# Calculated densities of crystals that contain niobium

Calculations with r2SCAN in the unnamed code yield the densities of the 13 crystals that contain niobium in the table. The mean atomic mass comes from the formula, not from the calculations.

```
crystal       structure  density (g/cm³)  mean atomic mass (u)
Ta3NbC4           Pm-3m             12.7                  85.5
Ta3Nb2N5           Amm2             12.3                  79.9
Zr2Hf2NbN5          R3m             10.0                  70.2
TaNbGe4            F222              9.6                  94.1
LuNbO4            P-4m2              8.2                  55.3
TaNbMo4P6            Cm              7.8                  70.3
Ti6Ta5NbAl12     I4/mmm              6.8                  67.0
Nb4CS3             P3m1              6.7                  60.0
NbVB               P3m1              6.5                  51.6
NbV5C3             P31m              6.2                  42.6
Ti4NbN5            R-3m              6.0                  35.4
LiNbSe3             R3c              5.0                  67.4
KNaNb2O6            R3m              4.5                  34.4
```

The density ranges from 4.5 g/cm³ for KNaNb2O6 to 12.7 g/cm³ for Ta3NbC4. Crystals with a higher density tend to have a higher mean atomic mass as well.

The tendency does not hold for LuNbO4 and LiNbSe3: the density of LuNbO4 is higher (8.2 g/cm³ against 5.0 g/cm³), but its mean atomic mass, 55.3 u, is lower than that of LiNbSe3, 67.4 u. Although the atoms of LiNbSe3 are heavier, it is the less dense of the two, since its volume per atom of 22.482 Å³ exceeds the 11.185 Å³ of LuNbO4. The extra room outweighs the extra mass. Also contrary to the tendency, Ta3Nb2N5 has a higher density than TaNbGe4, 12.3 g/cm³ compared with 9.6 g/cm³, while its mean atomic mass, at 79.9 u, is lower than the 94.1 u found for TaNbGe4. TaNbGe4 is less dense than Ta3Nb2N5 despite its heavier atoms, because they take up more room: 16.250 Å³ per atom against 10.809 Å³. As density is mean atomic mass over volume per atom, this accounts for the difference. A mean density of 9.8 g/cm³ holds for the 5 crystals that contain tantalum, and one of 6.6 g/cm³ for the others.